For each of 16 elemental crystals, the Fermi velocity and density of states near the Fermi level were calculated with LDA using PySCF 2.15.1 and are given in the table below. Structures: relaxed in advance with r2SCAN, not with the method used for these values.

| crystal | structure | mean Fermi velocity (×10⁵ m/s) | DOS within 0.2 eV of the Fermi level (states/eV per atom) |
|---|---|---|---|
| Sn | I4/mmm | 14.90 | 0.545 |
| Ag | fcc | 14.18 | 0.267 |
| Au | fcc | 13.64 | 0.282 |
| Au | hcp | 13.31 | 0.292 |
| Au | R-3m | 13.01 | 0.290 |
| Al | P6_3/mmc | 12.83 | 0.400 |
| Sn | hcp | 12.38 | 0.511 |
| Ir | fcc | 8.41 | 0.842 |
| Ir | hcp | 5.63 | 1.114 |
| W | fcc | 4.92 | 1.214 |
| Zr | fcc | 4.81 | 1.524 |
| Pt | fcc | 4.31 | 1.835 |
| La | fcc | 4.27 | 1.714 |
| Ir | P4_2/mnm | 3.76 | 1.010 |
| La | hcp | 3.64 | 1.860 |
| La | bcc | 3.21 | 2.684 |

Crystals with a higher density of states near the Fermi level mostly have a lower Fermi velocity. Sn (I4/mmm) departs from the tendency relative to Au (R-3m): a higher density of states near the Fermi level (0.545 states/eV per atom against 0.290 states/eV per atom) with a higher Fermi velocity (14.90 ×10⁵ m/s against 13.01 ×10⁵ m/s).

The comparison of Zr with Ir (P4_2/mnm) gives another exception. The values of density of states near the Fermi level are 1.524 states/eV per atom for Zr and 1.010 states/eV per atom for Ir (P4_2/mnm), and those of Fermi velocity are 4.81 ×10⁵ m/s and 3.76 ×10⁵ m/s. The density of states near the Fermi level of Zr is thus higher, while its Fermi velocity is higher. The density of states near the Fermi level ranges from 0.267 states/eV per atom for Ag to 2.684 states/eV per atom for La (bcc). Averaged over the 3 crystals that contain lanthanum, the density of states near the Fermi level is 2.086 states/eV per atom. Over the remaining crystals it is 0.779 states/eV per atom.